Transverse speed of sound, formation energy and longitudinal speed of sound for crystals that contain silver

This table holds calculated transverse speed of sound, formation energy and longitudinal speed of sound for 17 crystals that contain silver. The method is PET-MAD-S 1.6, and the program is UPET.

```
crystal      structure  transverse speed of sound (km/s)  formation energy (eV/atom)  longitudinal speed of sound (km/s)
Ag3SCl              R3                               1.2                       -0.32                                2.95
AlGaAg2S4          I-4                               2.2                       -0.80                                4.59
Ag6SnBi           Pmm2                               1.2                        0.06                                3.20
AgSi4             Fmmm                               2.5                        0.38                                5.57
Al3Cu3Ag           R3m                               2.7                        0.04                                5.11
LiAgCl2         P4/mmm                               1.8                       -1.34                                3.93
Tl2CuAgTe4         I-4                               1.4                       -0.19                                3.00
Al7Ag             Cmmm                               3.3                        0.00                                6.16
Zn2AlAgSe4       I-42m                               2.1                       -0.80                                4.16
LiAgCl2           R-3m                               1.9                       -1.36                                3.82
InAg2Au          P-3m1                               1.4                        0.00                                3.10
Ca2InAgSe4       I-42m                               1.0                       -1.24                                3.31
Ag9AuBi2          Cmmm                               1.3                        0.06                                3.15
LaGa3Ag          I-4m2                               2.2                       -0.58                                4.09
Li4Mg8Ga3Ag      Pm-3m                               3.3                       -0.21                                5.27
Mg4Ag3Au         Im-3m                               2.1                       -0.33                                3.98
Li5AgCl6         P-3m1                               2.7                       -1.84                                4.73
```

Of all entries, AgSi4 has the highest formation energy (0.38 eV/atom) and Li5AgCl6 the lowest (-1.84 eV/atom). No clear link between longitudinal speed of sound and formation energy appears here.